**Calculated maximum shift of a host atom and density of states near the Fermi level of point defects in crystals that contain nickel**

We calculated the maximum shift of a host atom and density of states near the Fermi level of 13 point defects in crystals that contain nickel with PBEsol in the unnamed code. The results are collected in the table.

```
crystal     crystal structure                                                      defect  max. shift of a host atom (Å)  DOS within 0.4 eV of the Fermi level (states/eV per atom)
TaNi5                   F-43m                         Ni-on-Ta antisite, cell of 24 atoms                          0.035                                                        1.3
LaNi5                  P6/mmm                  Ni vacancy (6-fold site), cell of 35 atoms                          0.202                                                        1.1
Fe2CoNiB2                Fmm2                            C interstitial, cell of 37 atoms                          0.428                                                        1.0
Ti2NiPtSi2             Pmn2_1                                Pt vacancy, cell of 23 atoms                          0.255                                                        0.6
TiNiBi2Se6                 R3           Ti-on-Bi antisite (site 2 of 2), cell of 30 atoms                          0.417                                                        0.5
Ni8Si3Ge                   Pm                  Ni vacancy (site 2 of 8), cell of 23 atoms                          0.074                                                        0.4
Al5Ni3                   C2/m                  Ni vacancy (site 1 of 2), cell of 31 atoms                          0.109                                                        0.4
Al7Ni                    C2/m                         Al-on-Ni antisite, cell of 32 atoms                          0.136                                                        0.4
AlNiCu2                 F-43m        Cu vacancy (next to 4 Al and 4 Cu), cell of 31 atoms                          0.242                                                        0.4
CoNiSi4                  R-3m           Ni-on-Si antisite (4-fold site), cell of 24 atoms                          0.072                                                        0.4
NiPdSi2                Pmn2_1                         Si-on-Pd antisite, cell of 32 atoms                          0.124                                                        0.3
Al6CoNiCu2               P3m1  Al vacancy (next to 6 Al, 3 Co and 3 Cu), cell of 29 atoms                          0.114                                                        0.3
CoNiIrSi6                Imm2                           Co interstitial, cell of 37 atoms                          0.123                                                        0.2
```

Within this set, knowing the density of states near the Fermi level of a crystal says little about its maximum shift of a host atom. The maximum shift of a host atom ranges from 0.035 Å for the Ni-on-Ta antisite in TaNi5 to 0.428 Å for the C interstitial in Fe2CoNiB2.